Here we look at 9 point defects in crystals that contain cobalt. For each one the table gives maximum atomic spin moment and density of states near the Fermi level, calculated with r2SCAN using the unnamed plane-wave code.

```
crystal    crystal structure                                      defect  max. spin moment of an atom (μB)  DOS within 0.4 eV of the Fermi level (states/eV per atom)
Co7RuSi8                  R3  Si vacancy (site 4 of 4), cell of 31 atoms                               0.9                                                      0.344
CoSi               CsCl type                                    3.12% Zn                               1.0                                                      0.514
Co3W                P6_3/mmc                  Cu-doped, cell of 24 atoms                               1.0                                                      0.620
Ta4Co2N                Fd-3m            H interstitial, cell of 29 atoms                               1.3                                                      0.591
TaCo2            cubic Laves                  Mo-doped, cell of 24 atoms                               1.6                                                      0.993
CoSi2               fluorite         Co-on-Si antisite, cell of 24 atoms                               1.6                                                      0.350
Co                       hcp  close pair of Sb dopants, cell of 36 atoms                               1.9                                                      0.827
Co5Ir5Ru2               P3m1                                    6.67% Pt                               2.1                                                      0.953
TaNb3Co8                 R3m                                    12.5% Fe                               2.6                                                      1.062
```

For most crystals here, the density of states near the Fermi level and the maximum atomic spin moment change in the same direction. A higher density of states near the Fermi level usually comes with a larger maximum atomic spin moment. Not every pair fits. Compare Cu-doped Co3W (density of states near the Fermi level 0.620 states/eV per atom, maximum atomic spin moment 1.0 μB) with the Co-on-Si antisite in CoSi2 (density of states near the Fermi level 0.350 states/eV per atom, maximum atomic spin moment 1.6 μB). The density of states near the Fermi level is higher for Cu-doped Co3W, and yet the maximum atomic spin moment is smaller. The 3 crystals that contain silicon have a mean density of states near the Fermi level of 0.403 states/eV per atom. For the rest, the mean is 0.841 states/eV per atom. The Si vacancy in Co7RuSi8 and the Co-on-Si antisite in CoSi2 have nearly the same density of states near the Fermi level, 0.344 states/eV per atom and 0.350 states/eV per atom. Their values of maximum atomic spin moment, however, differ clearly: 0.9 μB against 1.6 μB. The density of states near the Fermi level is highest for TaNb3Co8 with 12.5% Fe (1.062 states/eV per atom) and lowest for the Si vacancy in Co7RuSi8 (0.344 states/eV per atom).